Table entries give the maximum zone-centre phonon frequency without LO shift, density of states near the Fermi level and formation energy for 6 crystals that contain tin. These values come from PBEsol calculations carried out in GPAW 26.7.0. Unlike the other columns, the mean atomic mass comes from the formula alone.

```
crystal     structure  mean atomic mass (u)  max. phonon at Γ, no LO shift (cm⁻¹)  DOS within 0.2 eV of the Fermi level (states/eV per atom)  formation energy (eV/atom)
LiSnBi   half-Heusler                111.54                                 178.8                                                      0.359                      −0.085
ZnNiSn2         P-3m1                 90.37                                 237.5                                                      0.383                      −0.194
Zr3Sn           Pm-3n                 98.10                                 232.3                                                      1.384                      −0.430
NaSn3      Cu3Au type                 94.78                                 171.2                                                      0.431                      −0.143
SnP         rock salt                 74.84                                 138.6                                                      0.315                      −0.088
CuAu2Sn       Heusler                144.05                                 128.1                                                      0.266                      −0.026
```

The maximum zone-centre phonon frequency without LO shift ranges from 128.1 cm⁻¹ for CuAu2Sn to 237.5 cm⁻¹ for ZnNiSn2. The table shows a tendency for the formation energy to decrease as the maximum zone-centre phonon frequency without LO shift increases. The tendency does not hold for LiSnBi and NaSn3. Of the two, LiSnBi has the higher maximum zone-centre phonon frequency without LO shift, at 178.8 cm⁻¹ compared with 171.2 cm⁻¹. Its formation energy, however, is higher: −0.085 eV/atom compared with −0.143 eV/atom.